# Worked example: band gap, density and volume per atom of crystals of three elements

Using PBE+U as implemented in VASP 6.6.1, the band gap, density and volume per atom were calculated for 8 crystals of three elements. The results are shown below. Unlike the other columns, the mean atomic mass comes straight from the formula and not from the calculations.

```
crystal	structure	band gap (eV)	density (g/cm³)	volume per atom (Å³)	mean atomic mass (u)
NaCuCl2	P3m1	2.183	2.65	24.66	39.4
GeC2O6	C222	3.655	3.27	10.86	21.4
Hf2GeO6	C222	4.266	4.33	22.41	58.4
WMoO6	Amm2	1.459	5.40	14.45	47.0
YNiSb	half-Heusler	0.000	7.10	20.98	89.8
PbTiO3	Amm2	2.228	7.78	12.94	60.6
NbFeSb	half-Heusler	0.543	8.59	17.43	90.2
LuNiBi	half-Heusler	0.000	11.39	21.51	147.5
```

Here the mean atomic mass and the band gap tend to move in opposite directions. Check Hf2GeO6 and NaCuCl2 for yourself. Hf2GeO6 has the higher mean atomic mass (58.4 u, against 39.4 u for NaCuCl2), yet its band gap (4.266 eV) is larger than that of NaCuCl2 (2.183 eV). Averaged over the 4 crystals that contain oxygen, the band gap is 2.902 eV, against 0.681 eV for the remaining crystals.